Calculated minimum direct gaps of crystals of two elements

For 20 crystals of two elements, the minimum direct gaps were computed with HSE06. The program used was the unnamed code. The table summarises the results. Unlike the other columns, the mean atomic mass does not come from the calculations but from the formula of each crystal.

| crystal | mean atomic mass (u) | minimum direct gap (eV) |
|---|---|---|
| LaAs2 (P2_1/c) | 96.3 | 1.2 |
| In2S3 (C2/m) | 65.2 | 1.5 |
| In2O3 (R-3c) | 55.5 | 2.8 |
| Au3N (ReO3 type) | 151.2 | 1.8 |
| BiO2 (C2/c) | 80.3 | 2.7 |
| GeS2 (I-42d) | 45.6 | 3.9 |
| In2O3 (C2/m) | 55.5 | 2.6 |
| SnO2 (I-42d) | 50.2 | 4.1 |
| HfO2 (P4_2/nmc) | 70.2 | 6.4 |
| SiO2 (I-42d) | 20.0 | 7.6 |
| TiO2 (Fd-3m) | 26.6 | 5.0 |
| La2Se3 (P-3m1) | 102.9 | 2.6 |
| TeO3 (R-3c) | 43.9 | 3.0 |
| TeO2 (P4_12_12) | 53.2 | 4.2 |
| BN (wurtzite) | 12.4 | 10.0 |
| TiO2 (Pbcn) | 26.6 | 4.3 |
| TiO2 (I4_1/amd) | 26.6 | 4.0 |
| InBr (Cmcm) | 97.4 | 2.0 |
| BaSi2 (Pnma) | 64.5 | 1.4 |
| SrO2 (I4/mmm) | 39.9 | 4.6 |

The minimum direct gap ranges from 1.2 eV for LaAs2 to 10.0 eV for BN. There is a general tendency for the minimum direct gap to be smaller where the mean atomic mass is higher. Not every crystal fits this picture. For HfO2 the mean atomic mass is 70.2 u, which is higher than the 43.9 u of TeO3, but for TeO3 the minimum direct gap is 3.0 eV, and that of HfO2, 6.4 eV, is larger. The 4 crystals that contain indium have a mean minimum direct gap of 2.2 eV, while the others have a mean of 4.2 eV.